Crystals that contain magnesium: band gap, formation energy and mean nearest-neighbour distance

For 10 crystals that contain magnesium, the table gives the band gap, formation energy and mean nearest-neighbour distance as calculated with PBEsol in the unnamed plane-wave code.

```
crystal         structure  band gap (eV)  formation energy (eV/atom)  mean nearest-neighbour distance (Å)
Mg2HfNbO6          P4/mmm           0.00                      -2.432                                2.139
La6MgGa            P4/mmm           0.00                      -0.149                                3.430
Mg2Zn        antifluorite           0.00                       0.065                                2.768
MgZnTe2             P-31m           0.00                      -0.464                                2.892
Mg2Ni3O8           P6_3mc           0.26                      -1.355                                1.878
MgZnHgTe3            Imm2           0.67                      -0.439                                2.718
MgZn2Cd2Te5           R3m           0.78                      -0.457                                2.699
Mg3N2                R-3c           1.22                      -0.770                                2.092
Mg3N2            P6_3/mmc           1.33                      -0.747                                2.070
Mg6TeSe5             C2/m           1.36                      -1.175                                2.699
```

Of all entries, La6MgGa has the largest mean nearest-neighbour distance (3.430 Å) and Mg2Ni3O8 the smallest mean nearest-neighbour distance (1.878 Å). In most cases, a crystal with a higher formation energy also has a larger mean nearest-neighbour distance. MgZnHgTe3 goes against this: its formation energy is higher than that of MgZnTe2 (-0.439 eV/atom against -0.464 eV/atom), yet its mean nearest-neighbour distance is smaller (2.718 Å against 2.892 Å). Mg3N2 (P6_3/mmc) also deviates. Its formation energy of -0.747 eV/atom is higher than the -2.432 eV/atom of Mg2HfNbO6, but its mean nearest-neighbour distance of 2.070 Å is smaller than the 2.139 Å of Mg2HfNbO6.

As usual for PBEsol, the calculated band gaps are likely smaller than measured. Some of these crystals exist only on paper, and calculations like these cannot tell whether all of them can be made.